# Data brief: density, mean nearest-neighbour distance and band gap of crystals that contain beryllium

This brief records the density, mean nearest-neighbour distance and band gap calculated for 10 crystals that contain beryllium. All values came from PBE calculations run in VASP.

| crystal | structure | density (g/cm³) | mean nearest-neighbour distance (Å) | band gap (eV) |
|---|---|---|---|---|
| BeInAs | P6_3/mmc | 5.23 | 2.581 | 0.0 |
| Li2Be2GeS | P4mm | 2.71 | 2.392 | 0.5 |
| Be2HgTe2S | P3m1 | 5.84 | 2.366 | 0.0 |
| BeAgAs | P6_3/mmc | 6.25 | 2.462 | 0.0 |
| BeTe | rock salt | 5.89 | 2.681 | 0.0 |
| BeCdSeS | Cm | 4.53 | 2.264 | 1.7 |
| SrBe3O4 | P-62c | 3.56 | 1.710 | 4.1 |
| ZnBeS2 | R-3m | 3.98 | 2.397 | 0.3 |
| BePd | CsCl type | 8.47 | 2.450 | 0.0 |
| Mg2BeSeS2 | P3m1 | 2.61 | 2.312 | 2.5 |

- The largest mean nearest-neighbour distance in the table belonged to BeTe (2.681 Å), the smallest to SrBe3O4 (1.710 Å).
- Crystals with a larger mean nearest-neighbour distance mostly had a smaller band gap.
- ZnBeS2 and Be2HgTe2S went against this tendency. ZnBeS2 had the larger mean nearest-neighbour distance (2.397 Å against 2.366 Å), yet its band gap (0.3 eV) was larger than that of Be2HgTe2S (0.0 eV).